Density and Fermi velocity of crystals of space group P3m1

The table lists 6 crystals of space group P3m1. For each one it gives the density and Fermi velocity. All values were calculated with r2SCAN in VASP.

```
crystal,density (g/cm³),mean Fermi velocity (×10⁵ m/s)
GaCuSeS,4.941,2.216
MgGeSb2,4.421,3.222
GaAgTe2,6.585,4.630
CoCuRhIr,13.376,4.987
InAu2Pd,14.042,7.665
CuAg2Sn,9.068,9.761
```

Of all crystals in the table, InAu2Pd has the highest density (14.042 g/cm³). MgGeSb2 has the lowest density (4.421 g/cm³). As a rule, a higher density comes with a higher Fermi velocity. There may be exceptions. Take GaCuSeS and MgGeSb2. The density of GaCuSeS is higher (4.941 g/cm³ vs. 4.421 g/cm³), but its Fermi velocity is lower (2.216 ×10⁵ m/s vs. 3.222 ×10⁵ m/s). This goes against the trend.